Films that contain indium: surface energy and mean nearest-neighbour distance

Here you will find 9 films that contain indium, each with its surface energy and mean nearest-neighbour distance as calculated in UPET 0.3.1 at the PET-OMat-S level.

```
crystal            crystal structure    film  surface energy (J/m²)  mean nearest-neighbour distance (Å)
InCuTe2(110)                   I-42d   6.7 Å                    0.3                                 2.61
InAgS2(110)                    I-42d   6.3 Å                    0.3                                 2.45
In3As2N(11-20)                  P3m1   6.0 Å                    0.4                                 2.40
GaInAs2(010)                      Cm   4.2 Å                    0.4                                 2.49
LiIn2(0001)                CdI2 type   7.2 Å                    0.6                                 3.11
Al2In3AsP4(11-20)                R3m   6.1 Å                    0.6                                 2.45
Sc4InN5(110)                  I4/mmm   6.8 Å                    1.0                                 2.21
VInC2(10-10)                  P6_3mc  14.8 Å                    1.4                                 1.95
AlGaInN3(010)                     Cm   8.1 Å                    1.6                                 1.92
```

A larger mean nearest-neighbour distance tends to come with a lower surface energy in this table. LiIn2(0001) does not fit this tendency. Its mean nearest-neighbour distance is larger than that of InAgS2(110) (3.11 Å against 2.45 Å), yet its surface energy is higher (0.6 J/m² against 0.3 J/m²).